# Films with (100) faces: work function, surface energy and mean nearest-neighbour distance

Calculations with PBEsol in VASP were carried out for 13 films with (100) faces. The table lists the resulting work function, surface energy and mean nearest-neighbour distance.

```
crystal        crystal structure    film  work function (eV)  surface energy (J/m²)  mean nearest-neighbour distance (Å)
WO2(100)                  rutile  12.4 Å                 6.0                    1.9                                 1.94
RuO2(100)               P4_2/mnm  11.2 Å                 5.7                    1.7                                 1.92
RuPbO4(100)              P-42_1m   9.5 Å                 5.4                    0.5                                 1.92
FeCo2Pd2(100)               C2/m  10.9 Å                 4.9                    2.3                                 2.46
PdIrSi2(100)              Pmn2_1   5.2 Å                 4.9                    2.0                                 2.35
NiAg2Sn(100)              Pmn2_1   6.8 Å                 4.7                    1.0                                 2.71
Ni2SiGe(100)                P2_1   4.6 Å                 4.6                    0.9                                 2.33
AlCuAg(100)                 C2/m  19.7 Å                 4.6                    1.3                                 2.63
RuAsN(100)                Pmn2_1   8.5 Å                 4.5                    1.7                                 1.94
ZrSiTe(100)               P4/nmm   9.2 Å                 4.4                    1.6                                 2.72
NbVN2(100)                  Imm2   4.3 Å                 3.9                    3.2                                 2.01
Ti2V2CN(100)                C2/m   3.4 Å                 3.5                    2.7                                 1.95
GdNiSi(100)               P4/nmm   6.0 Å                 3.2                    1.5                                 2.46
```

NbVN2(100) came out with the highest surface energy, 3.2 J/m². At the other end, RuPbO4(100) gave 0.5 J/m². No clear relation between the surface energy and the work function was found in this table. A mean surface energy of 2.5 J/m² was found for the 3 crystals that contain nitrogen, compared with 1.5 J/m² for the remainder.